Crystals of space group F-43m: maximum zone-centre phonon frequency without LO shift, minimum optical phonon frequency and density

The maximum zone-centre phonon frequency without LO shift, minimum optical phonon frequency and density given here for 13 crystals of space group F-43m are computed values. They come from PBE calculations carried out with VASP 6.6.1. The mean atomic mass is not a calculated result. It follows directly from the chemical formula.

| crystal | max. phonon at Γ, no LO shift (cm⁻¹) | min. optical phonon at Γ (cm⁻¹) | mean atomic mass (u) | density (g/cm³) |
|---|---|---|---|---|
| GeCO4 | 1216 | -256.69 | 24.8 | 2.70 |
| LiAl5S8 | 454 | 116.30 | 28.5 | 2.60 |
| Al5CuS8 | 444 | 116.46 | 32.5 | 3.01 |
| MgGa4CdO8 | 708 | 125.50 | 38.8 | 5.65 |
| CsRbSiF6 | 687 | 59.55 | 40.1 | 3.44 |
| BaCaLuAsO6 | 756 | -123.85 | 52.3 | 6.61 |
| GaCo4AuS8 | 421 | 73.83 | 54.2 | 5.53 |
| BaHfTiSnO6 | 780 | -129.51 | 57.8 | 7.08 |
| NbMnAlCo | 324 | 216.12 | 58.4 | 7.40 |
| Li2AgSn | 322 | 118.36 | 60.1 | 5.58 |
| AlNiCuAg | 260 | 138.30 | 64.3 | 7.80 |
| AlCoCuIr | 316 | 155.15 | 85.4 | 11.17 |
| Ni2AgSn | 184 | 123.37 | 86.0 | 9.44 |

- The minimum optical phonon frequency of NbMnAlCo is the highest in this set, at 216.12 cm⁻¹. At the other end, GeCO4 has a minimum optical phonon frequency of -256.69 cm⁻¹.
- Maximum zone-centre phonon frequency without LO shift and minimum optical phonon frequency tend to move in opposite directions. Where the maximum zone-centre phonon frequency without LO shift is higher, the minimum optical phonon frequency is usually lower.
- The trend does not hold for MgGa4CdO8 and GaCo4AuS8. MgGa4CdO8 has a higher maximum zone-centre phonon frequency without LO shift than GaCo4AuS8 (708 cm⁻¹ and 421 cm⁻¹). Its minimum optical phonon frequency of 125.50 cm⁻¹ is still higher than the 73.83 cm⁻¹ of GaCo4AuS8.
- 4 crystals in the table contain oxygen. Their mean minimum optical phonon frequency is -96.14 cm⁻¹. The remaining crystals average 124.16 cm⁻¹.

A negative entry among the phonon frequencies marks an imaginary mode. Such a mode means that this form of the structure is not stable.